The table below lists the maximum gap near the Fermi level, distance to the site's neighbours and substitution energy of 17 hydrogen-doped crystals, all calculated with PBEsol in the unnamed code.

```
crystal    crystal structure                     defect  max. gap near the Fermi level (eV)  mean distance to neighbours (Å)  substitution energy (eV)
Ca2SnO4                 Pbam  H-doped, cell of 56 atoms                                 2.9                             2.01                      5.07
LaAlO3                  R-3c  H-doped, cell of 40 atoms                                 3.7                             1.96                      6.15
ZrSiO4              I4_1/amd  H-doped, cell of 36 atoms                                 4.1                             1.51                      6.43
SrSiO3      cubic perovskite  H-doped, cell of 40 atoms                                 2.4                             1.94                      5.65
NaLiNb2O6                 R3  H-doped, cell of 40 atoms                                 2.7                             2.19                      4.46
ThO2                fluorite  H-doped, cell of 24 atoms                                 4.0                             2.43                      6.06
Mg3ZnO4                 R-3m  H-doped, cell of 32 atoms                                 3.5                             2.19                      6.16
HfO2                  Pca2_1  H-doped, cell of 24 atoms                                 3.4                             2.19                      5.96
BeO                 wurtzite  H-doped, cell of 72 atoms                                 5.5                             1.77                      8.98
La2O3                  P-3m1  H-doped, cell of 45 atoms                                 3.7                             2.43                      5.51
In2O3                   Ia-3  H-doped, cell of 40 atoms                                 1.5                             2.31                      3.68
Ta3NbO10                Amm2  H-doped, cell of 28 atoms                                 2.8                             1.94                      4.72
LiNbO3                   R-3  H-doped, cell of 40 atoms                                 2.9                             2.21                      4.74
GeSnO4                  P2/c  H-doped, cell of 24 atoms                                 2.0                             2.10                      4.13
BaTiO3                   R3m  H-doped, cell of 35 atoms                                 2.0                             2.16                      3.92
TaNbO5                  P2/m  H-doped, cell of 28 atoms                                 2.7                             1.92                      4.44
MgF2                  rutile  H-doped, cell of 24 atoms                                 5.9                             1.97                      5.08
```

The maximum gap near the Fermi level spans from 1.5 eV for H-doped In2O3 up to 5.9 eV for H-doped MgF2. In most cases, a crystal with a larger maximum gap near the Fermi level also has a higher substitution energy. H-doped MgF2 and H-doped Mg3ZnO4 run against this tendency: the maximum gap near the Fermi level of H-doped MgF2 is larger (5.9 eV against 3.5 eV), yet its substitution energy is lower (5.08 eV against 6.16 eV). Here the defects carry no charge, and their energies are taken with the pure elements as the source and sink of atoms.